The table gives band gaps for 8 crystals that contain oxygen, calculated with RPBE in SIESTA 5.4.2. The structures had been relaxed beforehand with PBE. The column of mean atomic mass needs no calculation, only the formula.

```
crystal          structure  mean atomic mass (u)  band gap (eV)
VO2               I4_1/amd                 27.65          0.000
Cr3MoO8                 Pm                 31.66          0.000
LiLaTiO4            P4/nmm                 36.82          2.335
LaYAl2O6               R32                 37.78          4.594
LaScO3              P2_1/m                 46.37          4.197
LaYO3               P2_1/m                 55.16          4.089
HfO2              fluorite                 70.16          3.870
RuPbO3    cubic perovskite                 71.25          0.000
```

The 4 crystals that contain lanthanum have a mean band gap of 3.804 eV. The others average 0.968 eV. The band gap and the mean atomic mass show no obvious connection here.